The table below lists the basal-plane phonon-limited resistivity at 300 K and longitudinal speed of sound of 10 crystals that contain palladium, all calculated with PBEsol in the unnamed plane-wave code.

| crystal | basal-plane phonon-limited resistivity at 300 K (μΩ cm) | longitudinal speed of sound (km/s) |
|---|---|---|
| PdTe2 (CdI2 type) | 17 | 3.6 |
| InAuPd2 (P3m1) | 11 | 3.7 |
| AgPdSn2 (P-3m1) | 10 | 3.7 |
| AgAuPd2Sn2 (P-3m1) | 19 | 3.7 |
| InCuPd2 (P3m1) | 9 | 4.3 |
| SrPdGe3 (I4mm) | 16 | 4.3 |
| Y3Zn2Pd (P4/mmm) | 35 | 4.4 |
| Pd5Pt3 (R-3m) | 9 | 4.6 |
| Ni2Pd2SiGe (P4mm) | 11 | 5.6 |
| YPd2Si2 (I4/mmm) | 22 | 5.6 |

A plot of the basal-plane phonon-limited resistivity at 300 K against the longitudinal speed of sound would show the points scattered without a clear trend.